For 12 films that contain aluminium, surface energy and mean nearest-neighbour distance were computed using SevenNet-l3i5 in SevenNet, and the results are collected below.

| crystal | crystal structure | film | surface energy (J/m²) | mean nearest-neighbour distance (Å) |
|---|---|---|---|---|
| Al2CuRu(110) | P4/mmm | 8.6 Å | 1.621 | 2.532 |
| Al2NiRu(110) | P4/mmm | 8.4 Å | 1.756 | 2.492 |
| Al2Ni9Ge(0001) | P-3m1 | 6.1 Å | 1.939 | 2.486 |
| Al3NiCuPt(110) | P4mm | 4.2 Å | 1.116 | 2.482 |
| AlNi(110) | CsCl type | 12.0 Å | 1.504 | 2.477 |
| Al2Ga3As5(100) | I-4m2 | 4.0 Å | 0.493 | 2.423 |
| TiAlNiRu(110) | P4mm | 4.3 Å | 1.579 | 2.419 |
| AlGaInP3(11-20) | P3m1 | 4.0 Å | 0.561 | 2.354 |
| Cs3AlF6(110) | Fm-3m | 13.0 Å | 0.276 | 2.178 |
| ScAlMgO4(11-20) | R3m | 4.9 Å | 1.343 | 1.908 |
| ScZnAlO4(11-20) | R3m | 6.4 Å | 1.067 | 1.900 |
| AlInCu2O4(010) | C2/m | 6.2 Å | 0.693 | 1.869 |

At 2.532 Å, the mean nearest-neighbour distance of Al2CuRu(110) is the largest in the set, while AlInCu2O4(010) sits at the bottom with 1.869 Å. Sorting by surface energy puts the crystals roughly, but not strictly, in order of rising mean nearest-neighbour distance. Compare ScAlMgO4(11-20) with Al2Ga3As5(100). The surface energy of ScAlMgO4(11-20) is 1.343 J/m², that of Al2Ga3As5(100) 0.493 J/m², and yet the mean nearest-neighbour distance of ScAlMgO4(11-20) (1.908 Å) is smaller than that of Al2Ga3As5(100) (2.423 Å). Compare TiAlNiRu(110) with Al3NiCuPt(110) as well. The surface energy of TiAlNiRu(110) is higher (1.579 J/m² vs 1.116 J/m²), while the mean nearest-neighbour distance of TiAlNiRu(110) is smaller (2.419 Å vs 2.482 Å).